# Comparing volume per atom, density and formation energy in crystals of four elements

The table below collects the volume per atom, density and formation energy for 11 crystals of four elements, computed with PBE+D3(BJ) in GPAW 26.7.0. One column doesn't come from the calculations at all. The mean atomic mass follows directly from each formula.

```
crystal,mean atomic mass (u),volume per atom (Å³),density (g/cm³),formation energy (eV/atom)
TiZnCl2O2 (Pmm2),36,16.670,3.59,-1.991
Al8Te2Se5S (P3m1),56,25.585,3.64,-0.561
Sr2CuBr2O2 (I4/mmm),62,19.475,5.25,-2.074
NbGaSe2S2 (Pm),64,21.540,4.94,-0.676
Sn3TeSeS4 (P3m1),77,24.215,5.26,-0.413
Ti5Te4Se5S (P3m1),78,22.276,5.85,-0.990
GaIn2As2P (P3m1),80,25.718,5.17,-0.192
Nb2TeSe2S (P3m1),84,21.536,6.47,-0.822
ZrTiTe2Se2 (P2/m),92,24.596,6.21,-1.002
WMoAs2I2 (Pm),114,22.411,8.44,0.005
GaInBiAs (Pmm2),117,30.138,6.45,-0.033
```

Nothing in the table has a formation energy above that of WMoAs2I2, 0.005 eV/atom, or below that of Sr2CuBr2O2, -2.074 eV/atom. As a rough rule in this table, a larger volume per atom goes along with a higher formation energy, with some exceptions. One exception is Al8Te2Se5S against WMoAs2I2: Al8Te2Se5S has the larger volume per atom (25.585 Å³ against 22.411 Å³), yet its formation energy is lower, -0.561 eV/atom against 0.005 eV/atom. In volume per atom, Ti5Te4Se5S and WMoAs2I2 are almost level, 22.276 Å³ against 22.411 Å³. In formation energy they are clearly apart, -0.990 eV/atom against 0.005 eV/atom.